My calculations with LDA in FLEUR gave the net spin moments per atom of the 12 crystals of space group P4/mmm shown in the table. All structures were taken from an earlier relaxation with PBE. I added the mean atomic mass for comparison. It is taken from the formula and is not an output of the calculations.

\begin{tabular}{lrr}
\hline
crystal & net moment per atom (μB) & mean atomic mass (u) \\
\hline
SrEuO2 & 1.7 & 68 \\
Fe6SiGe & 1.5 & 54 \\
FeCoNi2 & 1.4 & 58 \\
FeNiO2 & 1.3 & 37 \\
Mn2FeNi9 & 1.2 & 58 \\
Co2NiAg & 1.0 & 71 \\
HfVSe4 & 0.3 & 91 \\
HfMoSe4 & 0.3 & 98 \\
LiAl3Ni12 & 0.2 & 50 \\
Al4Fe2CoRh & 0.1 & 48 \\
YCoPb5 & 0.1 & 169 \\
TiNbPb2O6 & 0.0 & 65 \\
\hline
\end{tabular}

- As far as this table shows, the net spin moment per atom does not follow the mean atomic mass in any obvious way.
- The mean net spin moment per atom is 1.1 μB among the 5 crystals that contain iron and 0.5 μB among those that do not.
- The net spin moment per atom ranges from 0.0 μB for TiNbPb2O6 to 1.7 μB for SrEuO2.